For 7 films with (001) faces we calculated the electron affinity, ionisation energy and minimum direct gap with PBE, using VASP. The results are collected in the table below. The structures were not relaxed in this step but had already been optimised with PBEsol.

| crystal | crystal structure | film | electron affinity (eV) | ionisation energy (eV) | minimum direct gap (eV) |
|---|---|---|---|---|---|
| HfTiO4(001) | P2/c | 7.6 Å | 3.72 | 6.0 | 2.293 |
| HfO2(001) | rutile | 6.4 Å | 2.24 | 6.5 | 4.289 |
| ZrHfO4(001) | P2_1/c | 10.7 Å | 2.94 | 6.5 | 3.596 |
| ScTaO4(001) | C2/m | 13.0 Å | 3.13 | 6.7 | 3.758 |
| SrMgS2(001) | – | 10 Å, Sr at the surface | 2.52 | 4.5 | 1.951 |
| Si(001) | diamond | 5.4 Å, H-capped | 3.39 | 5.4 | 2.021 |
| Al2Ge2O7(001) | C2/c | 9.1 Å | 4.47 | 8.0 | 3.513 |

Values of the minimum direct gap range from 1.951 eV for SrMgS2(001) to 4.289 eV for HfO2(001). Broadly speaking, the minimum direct gap follows the ionisation energy: where one is higher, the other is usually larger. This tendency is not without exceptions. Al2Ge2O7(001) has a higher ionisation energy than HfO2(001) (8.0 eV against 6.5 eV), yet its minimum direct gap is smaller (3.513 eV against 4.289 eV).